**Data on crystals of three elements: volume per atom, density and band gap**

Below are the volume per atom, density and band gap of 12 crystals of three elements. All values come from PBE+D3 calculations run in SIESTA.

```
crystal         structure  volume per atom (Å³)  density (g/cm³)  band gap (eV)
SrAgAs           P6_3/mmc                24.776              6.0          0.000
GaInAs2             P-4m2                26.494              5.2          0.000
Cd2SeS                R3m                27.008              5.2          0.819
InAlN2                 Cm                13.111              5.4          1.207
SiPbO3   cubic perovskite                10.457              9.0          1.235
Na3PS4            P-42_1c                21.002              2.3          2.117
MgZnS2              P-4m2                21.148              3.0          2.799
LaAlO3               Imma                11.009              6.5          3.713
KLi3Br4             Pm-3m                25.261              3.1          4.303
MgH2O2              P-3m1                 7.862              2.5          4.509
MgZnF4           I4_1/amd                10.498              4.4          4.630
AlHO2              Pmn2_1                 7.081              3.5          5.957
```

The largest volume per atom in the table belongs to Cd2SeS, at 27.008 Å³, and the smallest to AlHO2, at 7.081 Å³. A larger volume per atom is, as a rule, accompanied by a smaller band gap. Compare KLi3Br4 and InAlN2: the volume per atom is 25.261 Å³ for KLi3Br4 and 13.111 Å³ for InAlN2, while the band gap is 4.303 eV and 1.207 eV. So the crystal with the larger volume per atom here has the larger band gap. At nearly equal volume per atom, 24.776 Å³ for SrAgAs and 25.261 Å³ for KLi3Br4, the two crystals differ clearly in band gap, with 0.000 eV and 4.303 eV. The mean volume per atom is 9.102 Å³ for the 4 crystals that contain oxygen and 21.162 Å³ for the others.